# Calculated surface energy and work function of films that contain palladium

For 11 films that contain palladium, the surface energy and work function below were calculated with PBE in VASP 6.6.1.

| crystal | crystal structure | film | surface energy (J/m²) | work function (eV) |
|---|---|---|---|---|
| Co3PdGe4(100) | C2/m | 11.6 Å | 1.7 | 4.553 |
| AlPd2(010) | Pnma | 4.1 Å | 1.5 | 4.659 |
| PdPt(100) | C2/m | 9.1 Å | 1.4 | 5.492 |
| CoPdAs(100) | Pnma | 13.0 Å | 1.4 | 4.826 |
| Pd2Pt4Ge3(010) | Amm2 | 11.5 Å | 1.3 | 4.784 |
| PdSi(010) | Pnma | 3.5 Å | 1.2 | 4.582 |
| LaPd3(111) | Cu3Au type | 9.8 Å | 1.1 | 3.541 |
| LaPd2As2(100) | I4/mmm | 8.7 Å | 1.0 | 3.917 |
| In3Pd2(0001) | P-3m1 | 11.3 Å | 0.8 | 4.143 |
| CuPd3Sn4(10-10) | P-3m1 | 7.1 Å | 0.8 | 4.106 |
| BaPd2BiSb(010) | Pmm2 | 7.3 Å | 0.6 | 3.679 |

Of these, Co3PdGe4(100) has the highest surface energy (1.7 J/m²) and BaPd2BiSb(010) the lowest surface energy (0.6 J/m²). As a tendency, the surface energy is higher where the work function is larger. Compare Pd2Pt4Ge3(010) and Co3PdGe4(100): Pd2Pt4Ge3(010) has the larger work function (4.784 eV, 4.553 eV), but the lower surface energy (1.3 J/m², 1.7 J/m²). Another exception follows from In3Pd2(0001) and LaPd3(111). Although In3Pd2(0001) has a larger work function (4.143 eV, against 3.541 eV for LaPd3(111)), its surface energy is lower: 0.8 J/m² against 1.1 J/m². A near-equal work function (4.553 eV against 4.582 eV) does not give Co3PdGe4(100) and PdSi(010) a similar surface energy. It is 1.7 J/m² for Co3PdGe4(100) and 1.2 J/m² for PdSi(010).